### Calculated volume per atom, band gap and density of crystals that contain sodium

The table lists the volume per atom, band gap and density of 12 crystals that contain sodium, calculated with PBEsol in GPAW. The mean atomic mass needs no calculation beyond the formula itself.

| crystal | structure | mean atomic mass (u) | volume per atom (Å³) | band gap (eV) | density (g/cm³) |
|---|---|---|---|---|---|
| NaOs2O6 | Fd-3m | 55.5 | 14.081 | 0.000 | 6.54 |
| NaWO2 | R-3m | 59.7 | 10.274 | 0.000 | 9.65 |
| CsKNa2 | P4/mmm | 54.5 | 58.938 | 0.000 | 1.54 |
| NaSbS2 | P4/mmm | 52.2 | 20.908 | 0.000 | 4.15 |
| NaLi2Pb | Heusler | 61.0 | 21.019 | 0.000 | 4.82 |
| RbNaTa4O12 | F-43m | 56.9 | 15.993 | 0.000 | 5.91 |
| NaCuHgTe2 | P-4m2 | 108.5 | 27.764 | 0.000 | 6.49 |
| CsNa2Sb | Heusler | 75.2 | 31.817 | 0.714 | 3.92 |
| NaLiGa2Te4 | P-42c | 85.0 | 31.337 | 0.918 | 4.50 |
| Na3AgI4 | P-43m | 85.6 | 41.104 | 2.848 | 3.46 |
| K2NaSbCl6 | Fm-3m | 43.6 | 29.479 | 2.962 | 2.45 |
| Na2ClF | P4/mmm | 25.1 | 17.946 | 5.188 | 2.32 |

On the whole, the density is lower where the volume per atom is larger. The tendency does not hold for NaLiGa2Te4 and Na2ClF. Although NaLiGa2Te4 has the larger volume per atom of the two (31.337 Å³, 17.946 Å³), its density of 4.50 g/cm³ is higher than the 2.32 g/cm³ of Na2ClF. Although NaLiGa2Te4 has the larger volume per atom, it is the denser of the two because its atoms are heavier on average: 85.0 u against 25.1 u for Na2ClF. Averaged over the 3 crystals that contain oxygen, the volume per atom is 13.449 Å³, against 31.146 Å³ for the rest.

With PBEsol, calculated band gaps tend to come out smaller than those measured.